We calculated the volume per atom and density of 10 elemental crystals with PBEsol, using the unnamed plane-wave code, and the results are listed below.

| crystal | structure | volume per atom (Å³) | density (g/cm³) |
|---|---|---|---|
| Cs | bcc | 108.4 | 2.0 |
| In | diamond | 35.4 | 5.4 |
| Te | I4/mmm | 33.9 | 6.2 |
| Br | Pm-3m | 28.9 | 4.6 |
| As | diamond | 27.2 | 4.6 |
| In | Fmmm | 25.5 | 7.5 |
| Ir | Cmmm | 15.4 | 20.7 |
| Co | Pm-3n | 10.6 | 9.2 |
| C | P-1 | 9.4 | 2.1 |
| C | fcc | 7.0 | 2.8 |

We do not see any clear link between volume per atom and density for these crystals. The density of a crystal follows directly from two numbers, the mean atomic mass and the volume per atom. Their ratio, in u per Å³, times 1.6605 is the density in g/cm³. The largest volume per atom in the table belongs to Cs (108.4 Å³). The smallest volume per atom belongs to C (fcc) (7.0 Å³).